Mean nearest-neighbour distance and minimum direct gap for a set of crystals of space group P2_1/c that contain oxygen

The table below lists the mean nearest-neighbour distance and minimum direct gap of 10 crystals of space group P2_1/c that contain oxygen, calculated with PBE in VASP.

| crystal | mean nearest-neighbour distance (Å) | minimum direct gap (eV) |
|---|---|---|
| HfGeO4 | 1.9434 | 2.39 |
| Sr2ZnWO6 | 2.0794 | 3.25 |
| Mg3As2O8 | 1.7853 | 3.68 |
| HfTiO4 | 1.9864 | 2.12 |
| TiSiO4 | 1.8122 | 1.48 |
| LaNbO4 | 2.0410 | 2.17 |
| ZrGeO4 | 1.9465 | 2.39 |
| K2Li3GaO4 | 2.0778 | 3.45 |
| TiGeO4 | 1.9212 | 1.47 |
| TaIrO4 | 2.0316 | 0.78 |

The minimum direct gap does not follow the mean nearest-neighbour distance in any clear way here. At 3.68 eV, the minimum direct gap of Mg3As2O8 is the largest listed here. The smallest value, 0.78 eV, is that of TaIrO4. Although their mean nearest-neighbour distances are close (2.0410 Å for LaNbO4, 2.0316 Å for TaIrO4), the minimum direct gaps of LaNbO4 and TaIrO4 differ clearly: 2.17 eV against 0.78 eV. The 3 crystals that contain titanium have a mean minimum direct gap of 1.69 eV, and the others one of 2.59 eV.